This entry collects net spin moment per atom, density and volume per atom for 16 crystals of space group P3m1. The values come from PBEsol calculations carried out in the unnamed code.

```
crystal,net moment per atom (μB),density (g/cm³),volume per atom (Å³)
Cr5P4I4,0.97,5.5,20.73
V6Ge7Pb2C,0.15,6.9,18.63
CaZn5CdCo5,0.52,7.5,14.30
PrSmO3,1.40,7.9,14.25
CoRu6Mo3,0.13,11.5,13.71
MnZn5Cd2O8,0.30,5.9,12.90
CoIrRu,0.00,15.3,12.75
FeCoPd,1.57,9.9,12.37
Co9Pd5,1.23,10.4,12.12
LiCrSO,0.75,3.7,11.94
GaCuO2,0.02,5.8,11.86
Mg3Zn2CuO6,0.04,4.3,11.72
Co4Cu3,0.88,9.4,10.78
FeCo2Ni,1.54,9.1,10.55
MnFeCo4Ni2,1.05,9.3,10.39
KErZnH6,0.30,5.2,9.86
```

The largest net spin moment per atom here belongs to FeCoPd (1.57 μB), and the smallest to CoIrRu (0.00 μB). No clear trend links the density to the net spin moment per atom among these crystals. Among the 3 crystals that contain iron, the net spin moment per atom averages 1.39 μB. Among the remaining crystals it averages 0.51 μB.